Calculated values of linear thermal expansion coefficient at 300 K, shear modulus and Grüneisen parameter are given below for 8 crystals that contain tungsten. All calculations were performed with PET-OMAD-S in UPET 0.3.1.

| crystal | structure | linear thermal expansion at 300 K (×10⁻⁶/K) | shear modulus (GPa) | Grüneisen parameter at 300 K |
|---|---|---|---|---|
| WMo2 | I4/mmm | 5 | 103 | 1.7 |
| HfW2 | cubic Laves | 4 | 81 | 1.3 |
| WSi2 | I4/mmm | 7 | 169 | 1.7 |
| NbW3 | Fm-3m | 5 | 98 | 1.6 |
| WSi2 | P6_222 | 8 | 136 | 1.8 |
| SrWS4 | I4_1/a | 16 | 13 | 1.2 |
| RuWN | P4/nmm | 5 | 133 | 1.7 |
| TiRu6W | P4/mmm | 8 | 125 | 2.4 |

Where the shear modulus is higher, the Grüneisen parameter is usually larger too. Not all crystals follow this pattern. For WSi2 (I4/mmm), the shear modulus is 169 GPa and thus higher than the 125 GPa of TiRu6W, while the Grüneisen parameter of WSi2 (I4/mmm) (1.7) is smaller than that of TiRu6W (2.4). The highest shear modulus in the table is found for WSi2 (I4/mmm) (169 GPa), the lowest for SrWS4 (13 GPa).